# Crystals of the Cu3Au type: shear modulus and lattice parameter a

LAMMPS calculations with MEAM gave the shear modulus and lattice parameter a of the 12 crystals of the Cu3Au type tabulated below. The mean atomic mass is taken from the formula, not from any calculation.

| crystal | shear modulus (GPa) | mean atomic mass (u) | a (Å) |
|---|---|---|---|
| Co3Ni | 98 | 58.9 | 3.5301 |
| CoNi3 | 95 | 58.8 | 3.5290 |
| FeNi3 | 95 | 58.0 | 3.5538 |
| Ni3Pt | 88 | 92.8 | 3.6299 |
| Ni3Cu | 82 | 59.9 | 3.5444 |
| Co3Cu | 80 | 60.1 | 3.5710 |
| Ni3Pd | 78 | 70.6 | 3.6447 |
| NiPt3 | 75 | 161.0 | 3.8331 |
| CoCu3 | 64 | 62.4 | 3.6134 |
| NiCu3 | 61 | 62.3 | 3.5907 |
| Al3Co | 60 | 35.0 | 3.8085 |
| NiPd3 | 56 | 94.5 | 3.8248 |

Co3Ni has the highest shear modulus in the table (98 GPa), NiPd3 the lowest shear modulus (56 GPa). Crystals with a higher shear modulus mostly have a smaller lattice parameter a. Ni3Pd is an exception: its shear modulus is higher than that of NiCu3 (78 GPa against 61 GPa), yet its lattice parameter a is larger (3.6447 Å against 3.5907 Å). Averaged over the 9 crystals that contain nickel, the shear modulus is 81 GPa. Over the others it is 68 GPa.